**Calculated density and mean nearest-neighbour distance of crystals of two elements**

This entry gives the calculated density and mean nearest-neighbour distance for 9 crystals of two elements, obtained with Tersoff in LAMMPS. Unlike the other columns, the mean atomic mass follows directly from the formula, not from the calculations.

| crystal | density (g/cm³) | mean atomic mass (u) | mean nearest-neighbour distance (Å) |
|---|---|---|---|
| GaN (zinc blende) | 6.11 | 41.9 | 1.948 |
| Si3Ge (P2/m) | 3.16 | 39.2 | 2.361 |
| BeO (zinc blende) | 2.80 | 12.5 | 1.689 |
| Si6C (R3m) | 2.54 | 25.8 | 2.148 |
| Si7C (C2/m) | 2.53 | 26.1 | 2.121 |
| SiO2 (P3_121) | 2.42 | 20.0 | 1.637 |
| SiO2 (C222_1) | 2.12 | 20.0 | 1.637 |
| SiO2 (Pna2_1) | 2.11 | 20.0 | 1.637 |
| SiO2 (Cc) | 2.10 | 20.0 | 1.636 |

No crystal here exceeds Si3Ge in mean nearest-neighbour distance (2.361 Å), and none falls below SiO2 (Cc) (1.636 Å). The table shows a tendency for the mean nearest-neighbour distance to be larger when the density is higher. One exception involves GaN and Si6C. The density of GaN (6.11 g/cm³) exceeds that of Si6C (2.54 g/cm³), while its mean nearest-neighbour distance (1.948 Å) is smaller than that of Si6C (2.148 Å). BeO and Si7C also break the tendency. The density of BeO is higher (2.80 g/cm³ against 2.53 g/cm³), but its mean nearest-neighbour distance is smaller, at 1.689 Å against 2.121 Å.